## Crystals of space group P3m1 and their mean nearest-neighbour distance and formation energy

VASP was used with rev-vdW-DF2 for all entries. The table holds mean nearest-neighbour distance and formation energy. It covers 8 crystals of space group P3m1.

| crystal | mean nearest-neighbour distance (Å) | formation energy (eV/atom) |
|---|---|---|
| PtWSe2S2 | 2.4589 | -0.380 |
| Pt2Se3S | 2.5015 | -0.393 |
| ReMo3Te3S5 | 2.5247 | -0.576 |
| W2Mo2Te5Se3 | 2.6577 | -0.305 |
| WPbTe2S2 | 2.8577 | -0.258 |
| GaInGe2Te5 | 2.8892 | -0.147 |
| Ag2PbBiI | 2.9465 | -0.040 |
| InGeBi3Te7 | 3.0423 | -0.204 |

InGeBi3Te7 has the largest mean nearest-neighbour distance in the table, at 3.0423 Å. PtWSe2S2 has the smallest, at 2.4589 Å. Compare the mean nearest-neighbour distance with the formation energy. Crystals with a larger mean nearest-neighbour distance mostly have a higher formation energy too. This is a tendency, not a rule. Not every pair fits. ReMo3Te3S5 has the larger mean nearest-neighbour distance, 2.5247 Å compared with 2.4589 Å for PtWSe2S2. Its formation energy, -0.576 eV/atom, is lower than the -0.380 eV/atom of PtWSe2S2.